Calculated band gap, formation energy and effective electron mass of crystals that contain caesium

Below, 9 crystals that contain caesium are compared by their band gap, formation energy and effective electron mass. Every entry is a calculated result, obtained with PBE in VASP.

| crystal | structure | band gap (eV) | formation energy (eV/atom) | electron mass (mₑ) |
|---|---|---|---|---|
| CsRbHfF6 | P3m1 | 7.1 | -3.472 | 0.5 |
| Cs3RbBr2Cl2 | I4/mmm | 4.4 | -1.920 | 0.4 |
| CsBa2Br5 | I4/mcm | 4.3 | -2.198 | 0.8 |
| CsScMo2O8 | P-3m1 | 3.6 | -2.482 | 1.2 |
| CsRbNa2H4O4 | Cm | 2.4 | -1.266 | 0.5 |
| CsAgAuCl3 | Ama2 | 2.0 | -0.875 | 1.0 |
| CsCuCl2 | Cmcm | 1.9 | -1.207 | 0.4 |
| Cs3NaH4 | Pmmm | 1.7 | -0.088 | 0.5 |
| Cs4CaSn2PbBr12 | I4/mmm | 1.4 | -1.525 | 0.2 |

The band gap and the formation energy tend to move in opposite directions. CsAgAuCl3 and Cs4CaSn2PbBr12 run against this tendency. CsAgAuCl3 has the larger band gap (2.0 eV against 1.4 eV), yet its formation energy is higher (-0.875 eV/atom against -1.525 eV/atom). The tendency is broken once more by Cs3RbBr2Cl2 in comparison with CsScMo2O8. Of the two, Cs3RbBr2Cl2 shows the larger band gap, 4.4 eV as opposed to 3.6 eV. Its formation energy of -1.920 eV/atom is higher than that of CsScMo2O8, which is -2.482 eV/atom. The 3 crystals that contain rubidium have a mean band gap of 4.6 eV. For the others, the mean is 2.5 eV.

The calculations leave open whether all of these crystals can be made. Some exist only on paper.